**Films that contain antimony: mean nearest-neighbour distance and surface energy**

Here 14 films that contain antimony are set side by side by their mean nearest-neighbour distance and surface energy. Every value was computed with SevenNet-0 using SevenNet.

| crystal | crystal structure | film | mean nearest-neighbour distance (Å) | surface energy (J/m²) |
|---|---|---|---|---|
| PtSb(11-20) | NiAs type | 4.2 Å | 2.6671 | 0.4 |
| CdSiSbN(11-20) | P3m1 | 7.8 Å | 2.0196 | 0.3 |
| Al2Ga2InSb5(11-20) | R3m | 4.5 Å | 2.6610 | 0.3 |
| Sr4Sb2O(100) | I4/mmm | 10.0 Å | 2.8433 | 0.5 |
| ZnInNiSb(11-20) | P3m1 | 4.2 Å | 2.5142 | 0.6 |
| GaInSbAs(11-20) | R3m | 4.3 Å | 2.5497 | 0.3 |
| GaAgSbCl(11-20) | R3m | 6.5 Å | 2.5040 | 0.2 |
| Al2Ga3Sb4As(100) | Imm2 | 4.3 Å | 2.5844 | 0.3 |
| NbFeSb(110) | half-Heusler | 4.2 Å | 2.2971 | 1.4 |
| La2Sb(100) | I4/mmm | 4.6 Å | 3.2158 | 0.5 |
| Ga5Sb2As2P(11-20) | R3m | 4.1 Å | 2.4763 | 0.3 |
| FeSb2(010) | Pnnm | 16.1 Å | 2.5472 | 0.9 |
| Ga4InSb4P(010) | Cm | 8.6 Å | 2.5685 | 0.3 |
| InSb(11-20) | wurtzite | 9.4 Å | 2.8430 | 0.3 |

The largest mean nearest-neighbour distance in the table belongs to La2Sb(100), at 3.2158 Å, while CdSiSbN(11-20) sits at the other end with 2.0196 Å. No consistent relation between the mean nearest-neighbour distance and the surface energy emerges from these values.